The elastic constant C13 and bulk modulus of 17 crystals that contain hafnium were calculated with SevenNet 0.13.0 at the SevenNet-0+D3(BJ) level and are collected in the table.

| crystal | C13 (GPa) | bulk modulus (GPa) |
|---|---|---|
| Zr3Hf2O10 (R-3m) | 188.6 | 235.1 |
| ZrHfSiGeO8 (I-4) | 146.5 | 227.7 |
| ZrHfGe2O8 (I-4) | 143.3 | 220.8 |
| ZrHfO4 (I-4m2) | 137.6 | 177.3 |
| Hf2SiSnO8 (I-4m2) | 126.7 | 200.1 |
| HfCdO3 (R3c) | 120.0 | 170.5 |
| Y4Zr3HfO14 (R-3m) | 119.7 | 170.5 |
| Ba3ZrHf2O9 (P-3m1) | 105.8 | 165.2 |
| NaHf2BiO6 (P4/mmm) | 104.8 | 168.5 |
| Mg2HfGeO6 (R3) | 85.4 | 152.9 |
| SrCaHf2O6 (P4/mmm) | 77.6 | 169.6 |
| Ba2HfPbO6 (P4/mmm) | 66.3 | 130.7 |
| Zr3HfS8 (I-42m) | 56.0 | 85.3 |
| HfPtSnSe6 (P3m1) | 19.2 | 34.5 |
| ZrHfS4 (I-4m2) | 18.8 | 53.9 |
| HfSeS (P3m1) | 17.5 | 44.7 |
| ZrHfSe4 (I-4m2) | 15.3 | 40.1 |

Zr3Hf2O10 has the highest bulk modulus in the table (235.1 GPa), and HfPtSnSe6 the lowest bulk modulus (34.5 GPa). On the whole, the bulk modulus is higher where the elastic constant C13 is higher.

Compare Ba3ZrHf2O9 and SrCaHf2O6: 105.8 GPa against 77.6 GPa for the elastic constant C13, but 165.2 GPa against 169.6 GPa for the bulk modulus, so the bulk modulus of Ba3ZrHf2O9 is lower despite its higher elastic constant C13. Splitting the table, the 12 crystals that contain oxygen give a mean bulk modulus of 182.4 GPa, the remainder 51.7 GPa.